**Minimum direct gap and ionisation energy across films with (11-20) faces that contain sulfur**

The 16 films with (11-20) faces that contain sulfur in the table below are compared by their minimum direct gap and ionisation energy. Every entry is a calculated value, obtained with HSE06 as implemented in VASP. The atomic positions and cell shapes come from a prior relaxation at the PBE level.

\begin{tabular}{lrrrr}
\hline
crystal & crystal structure & film & minimum direct gap (eV) & ionisation energy (eV) \\
\hline
MgCdS2(11-20) & P3m1 & 8.2 Å & 3.50 & 7.01 \\
Mg2SeS(11-20) & P3m1 & 10.3 Å & 3.90 & 6.89 \\
ZnCdSeS(11-20) & P3m1 & 8.2 Å & 2.78 & 6.49 \\
Li2Ga2Se3S(11-20) & – & 8 Å, S at the surface & 2.36 & 6.41 \\
ZnAlInS4(11-20) & R3m & 9.9 Å & 2.29 & 6.38 \\
Ba2ScTaS6(11-20) & R-3 & 10.6 Å & 1.66 & 6.37 \\
CdHgS2(11-20) & R3m & 6.3 Å & 2.17 & 6.35 \\
CdHgSeS(11-20) & R3m & 4.3 Å & 2.42 & 6.25 \\
Cd3TeSeS(11-20) & P3m1 & 6.6 Å & 2.32 & 6.13 \\
MgPbSeS(11-20) & R3m & 8.1 Å & 2.78 & 5.71 \\
Al4TeC2S(11-20) & – & 7 Å, S at the surface & 1.84 & 5.60 \\
In2CS(11-20) & R3m & 7.7 Å & 1.26 & 5.30 \\
Sn2SeS(11-20) & R-3m & 8.4 Å & 1.56 & 5.02 \\
Pb4SeS3(11-20) & R-3m & 10.7 Å & 0.71 & 4.80 \\
SnPbTeS(11-20) & R3m & 6.6 Å & 1.08 & 4.71 \\
ScTlS2(11-20) & P6\_3/mmc & 9.5 Å & 2.35 & 4.63 \\
\hline
\end{tabular}

Crystals with a higher ionisation energy tend, on the whole, to have a larger minimum direct gap as well. One departure from the rule concerns ZnAlInS4(11-20) and MgPbSeS(11-20). Although ZnAlInS4(11-20) has the higher ionisation energy (6.38 eV, compared with 5.71 eV), its minimum direct gap of 2.29 eV is smaller than the 2.78 eV of MgPbSeS(11-20). The spread in ionisation energy is bounded by ScTlS2(11-20), at 4.63 eV, and MgCdS2(11-20), at 7.01 eV.